Below are net spin moment per atom, degree of spin polarisation near the Fermi level and density of states near the Fermi level for 17 crystals that contain iron, as obtained from calculations with PBE in VASP.

```
crystal              net moment per atom (μB)  degree of spin polarisation (%)  DOS within 0.2 eV of the Fermi level (states/eV per atom)
FeAuSi2 (Pmn2_1)                         0.24                             41.4                                                      0.248
La2VFeO6 (P4/mmm)                        0.45                              9.3                                                      0.430
CaFeO2 (P4/mmm)                          0.78                             63.2                                                      0.458
KFeSeS (Cc)                              0.67                             47.2                                                      0.502
Fe2Cu3Pt2 (I4/mmm)                       0.87                             39.9                                                      0.578
TiFe2SnH2 (Amm2)                         0.39                             40.2                                                      0.601
FeNiPdRh (Pmmm)                          1.24                             18.0                                                      0.771
AlFeNi6 (P4/mmm)                         0.68                             46.2                                                      0.787
Fe2NiRuB2 (Fmm2)                         0.79                             30.9                                                      0.800
FeNiPt (Imm2)                            1.25                             48.5                                                      0.825
Fe5Co (Cmmm)                             2.25                             13.3                                                      0.901
LuFe2 (cubic Laves)                      1.03                              8.9                                                      0.921
FeCo9 (Amm2)                             1.69                             66.9                                                      0.944
Fe3Ni3Pt (R3m)                           1.46                             64.8                                                      0.967
FeCoNi6 (P4/mmm)                         1.05                             77.0                                                      1.299
NdFe2Sb2 (I4/mmm)                        1.73                             62.6                                                      1.478
Fe2PtRu (P4/mmm)                         1.83                             22.0                                                      1.630
```

Where the density of states near the Fermi level is higher, the net spin moment per atom is usually larger too. The tendency does not hold for FeCoNi6 compared with Fe5Co. With density of states near the Fermi level values of 1.299 states/eV per atom and 0.901 states/eV per atom, their net spin moments per atom are 1.05 μB and 2.25 μB, so the net spin moment per atom of FeCoNi6 is smaller. The highest density of states near the Fermi level in the table belongs to Fe2PtRu (1.630 states/eV per atom), the lowest to FeAuSi2 (0.248 states/eV per atom).